Listed in the table are the bulk modulus and lattice parameter a of 14 crystals of space group Pmm2 that contain nitrogen, computed with PET-MAD-S 1.6 using the UPET 0.3.1 code.

<table>
<tr><th>crystal</th><th>bulk modulus (GPa)</th><th>a (Å)</th></tr>
<tr><td>Ti4V3MoN4</td><td>198.5</td><td>4.04</td></tr>
<tr><td>GaIn3As2N2</td><td>89.8</td><td>3.75</td></tr>
<tr><td>AlIn3SbN3</td><td>102.4</td><td>3.61</td></tr>
<tr><td>AlGaAsN</td><td>107.5</td><td>3.49</td></tr>
<tr><td>AlGaPN</td><td>123.6</td><td>3.45</td></tr>
<tr><td>AlGaBiN</td><td>73.0</td><td>3.21</td></tr>
<tr><td>AlGaSbN</td><td>82.8</td><td>3.19</td></tr>
<tr><td>MgGa2GeN4</td><td>162.4</td><td>3.19</td></tr>
<tr><td>ZrHf2TiN4</td><td>220.1</td><td>3.18</td></tr>
<tr><td>Nb4CN3</td><td>267.6</td><td>3.00</td></tr>
<tr><td>HfTi2TaN4</td><td>238.2</td><td>2.97</td></tr>
<tr><td>HfTi2MoN4</td><td>254.7</td><td>2.94</td></tr>
<tr><td>TiTaNbN3</td><td>271.4</td><td>2.92</td></tr>
<tr><td>TiWN2</td><td>284.7</td><td>2.80</td></tr>
</table>

TiWN2 stands out with the highest bulk modulus in the table (284.7 GPa), while the lowest bulk modulus belongs to AlGaBiN (73.0 GPa). The lattice parameter a runs against the bulk modulus here. In most pairs of crystals, the one with the higher bulk modulus has the smaller lattice parameter a.

One exception is worth pointing out: Ti4V3MoN4 has a higher bulk modulus than AlGaSbN (198.5 GPa against 82.8 GPa), but its lattice parameter a is larger, 4.04 Å compared with 3.19 Å. For AlGaPN 123.6 GPa, AlGaAsN 107.5 GPa, AlGaSbN 82.8 GPa, AlGaBiN 73.0 GPa, where one element is replaced by the next one down the same group, the bulk modulus goes down at each step.